## Point defects in crystals that contain zirconium: distance to the site's neighbours and change in volume per atom

The table below lists the distance to the site's neighbours and change in volume per atom of 17 point defects in crystals that contain zirconium, all calculated with CHGNet 0.3.0 in the chgnet package.

| crystal | crystal structure | defect | mean distance to neighbours (Å) | change in volume (%) |
|---|---|---|---|---|
| Zr2CS | P6_3/mmc | 25% N | 2.4194 | −4.71 |
| ZrAlB4 | Pmmm | V-doped, +1% biaxial strain in the (001) plane, cell of 24 atoms | 2.4059 | −2.30 |
| ZrTiSi4 | P2_1/m | Ta-doped, cell of 24 atoms | 2.7654 | −1.58 |
| ZrTiPb2O6 | I4mm | Ga-doped, cell of 30 atoms | 2.0451 | −1.36 |
| Zr2Hf2C3N | C2/m | 25% Nb, +0.8% biaxial strain in the (10-10) plane | 2.2918 | −1.14 |
| BaZrO3 | Cmmm | 25% Nb, +1.2% biaxial strain in the (110) plane | 2.0841 | −1.08 |
| ZrN | rock salt | O-doped, cell of 32 atoms | 2.3533 | −0.10 |
| ZrHfO4 | I4_1/a | Ti-doped, cell of 24 atoms | 1.8904 | −0.07 |
| ZrTiC2 | R-3m | 25% W | 2.2081 | 0.11 |
| ZrHf3O8 | Pmm2 | 6.25% N | 2.1071 | 0.15 |
| SrZrO3 | cubic perovskite | 4.17% N | 2.0753 | 0.31 |
| ZrHfTiN3 | Imm2 | F-doped, cell of 30 atoms | 2.3558 | 0.59 |
| ZrHf2TiO8 | Pm | 12.5% N | 2.4428 | 1.00 |
| Zr2AlC | P6_3/mmc | 25% B | 2.3842 | 1.15 |
| ZrSi2 | Cmcm | Y-doped, cell of 30 atoms | 2.9076 | 1.75 |
| ZrO2 | P2_1/c | P-doped, cell of 24 atoms | 2.5304 | 1.79 |
| ZrVCN | P3m1 | 25% P | 2.3907 | 6.51 |

For these crystals, distance to the site's neighbours and change in volume per atom do not follow each other in any clear way. Zr2CS with 25% N and Zr2AlC with 25% B have nearly the same distance to the site's neighbours (2.4194 Å and 2.3842 Å), but their change in volume per atom differs clearly: −4.71 % against 1.15 %. Of all entries, Y-doped ZrSi2 has the largest distance to the site's neighbours at 2.9076 Å, and Ti-doped ZrHfO4 has the smallest distance to the site's neighbours at 1.8904 Å. Splitting the table, the 7 entries that contain oxygen come out at a mean distance to the site's neighbours of 2.1679 Å, compared with 2.4482 Å for the remainder.